Calculated density of states near the Fermi level and mean nearest-neighbour distance of crystals of space group P6_3mc

For this entry we calculated the density of states near the Fermi level and mean nearest-neighbour distance of 9 crystals of space group P6_3mc, using PBE+D3(BJ) as implemented in GPAW 26.7.0. The mean atomic mass is not a calculated result. It follows directly from the formula.

| crystal | mean atomic mass (u) | DOS within 0.2 eV of the Fermi level (states/eV per atom) | mean nearest-neighbour distance (Å) |
|---|---|---|---|
| HfTe2 | 144.6 | 0.3 | 2.870 |
| PtTeS | 118.2 | 0.5 | 2.575 |
| SnTeSe | 108.4 | 0.6 | 2.920 |
| ReSeS | 99.1 | 0.7 | 2.435 |
| NbTeS | 84.2 | 1.1 | 2.571 |
| NbSeO | 62.6 | 1.2 | 2.260 |
| VPBr | 53.9 | 0.8 | 2.418 |
| LiZnGe | 48.3 | 0.3 | 2.575 |
| NbPC2 | 37.0 | 0.7 | 1.857 |

If you sort by mean nearest-neighbour distance, you will see the mean atomic mass climb along with it for most of the crystals, though not for every one. An exception to watch for is LiZnGe. Its mean nearest-neighbour distance of 2.575 Å is above the 2.435 Å of ReSeS, and still its mean atomic mass (48.3 u) is lower than that of ReSeS (99.1 u). The mean nearest-neighbour distance ranges from 1.857 Å for NbPC2 up to 2.920 Å for SnTeSe.